The table below lists the density, formation energy and lattice parameter a of 8 crystals of space group F-43m that contain boron, which we calculate with PBE in VASP. We take the mean atomic mass from the formula, not from the calculations. Keep in mind that the calculations do not tell us which of these crystals can be made. Some of them exist only on paper.

| crystal | density (g/cm³) | formation energy (eV/atom) | mean atomic mass (u) | a (Å) |
|---|---|---|---|---|
| ScTaIr6B | 17.78 | -0.702 | 154 | 8.038 |
| ScNbIr6B | 16.65 | -0.677 | 145 | 8.039 |
| ScVIr6B | 16.51 | -0.565 | 140 | 7.973 |
| ScTiIr6B | 16.28 | -0.736 | 140 | 8.004 |
| InBTeF4 | 4.78 | -1.927 | 47 | 7.703 |
| InBSeF4 | 4.60 | -1.888 | 40 | 7.401 |
| InBSF4 | 4.12 | -1.818 | 33 | 7.222 |
| KBH4 | 1.19 | -0.393 | 9 | 6.708 |

- As a rule, where the mean atomic mass is higher, the lattice parameter a is larger too.
- One departure is seen for ScTaIr6B, whose mean atomic mass of 154 u is higher than the 145 u of ScNbIr6B, while its lattice parameter a of 8.038 Å is smaller than the 8.039 Å of ScNbIr6B.
- We see a steady rise of the lattice parameter a in the series InBSF4 7.222 Å, InBSeF4 7.401 Å, InBTeF4 7.703 Å, in which one element moves down its group.
- The lattice parameter a ranges from 6.708 Å for KBH4 to 8.039 Å for ScNbIr6B.
- For the 4 crystals that contain iridium, the mean lattice parameter a is 8.014 Å. For all others it is 7.258 Å.